## Results for films with (10-10) faces that contain selenium: minimum direct gap, electron affinity and ionisation energy

This section reports minimum direct gap, electron affinity and ionisation energy of 10 films with (10-10) faces that contain selenium, computed with PBEsol in GPAW.

| crystal | crystal structure | film | minimum direct gap (eV) | electron affinity (eV) | ionisation energy (eV) |
|---|---|---|---|---|---|
| Zn2TeSe(10-10) | – | 7 Å, Se at the surface | 1.8 | 3.9 | 5.717 |
| Zn3Te2Se(10-10) | – | 11 Å, Se at the surface | 1.5 | 3.9 | 5.420 |
| ZnSe(10-10) | – | 10 Å, Se at the surface | 1.7 | 4.0 | 5.654 |
| Zn3Se2S(10-10) | – | 10 Å, S at the surface | 1.8 | 4.0 | 5.860 |
| Pb3SeS2(10-10) | P-3m1 | 7.3 Å | 1.0 | 4.2 | 5.124 |
| Pb6SeS5(10-10) | P-3m1 | 7.3 Å | 1.0 | 4.2 | 5.110 |
| Sn3Se2S(10-10) | P-3m1 | 14.4 Å | 0.2 | 4.3 | 4.471 |
| Cd3TeSe2(10-10) | – | 11 Å, Te at the surface | 0.7 | 4.4 | 5.104 |
| HgSe(10-10) | wurtzite | 3.8 Å | 0.9 | 4.4 | 5.293 |
| Si5Se2O8(10-10) | – | 7 Å, Se at the surface | 1.4 | 4.7 | 6.112 |

The minimum direct gap and the ionisation energy broadly rise together: a larger minimum direct gap usually comes with a higher ionisation energy. A counterexample is Zn2TeSe(10-10) against Si5Se2O8(10-10): its minimum direct gap is larger (1.8 eV against 1.4 eV), but its ionisation energy of 5.717 eV is lower than the 6.112 eV of Si5Se2O8(10-10). A mean minimum direct gap of 1.7 eV is found for the 4 crystals that contain zinc, and one of 0.9 eV for the rest.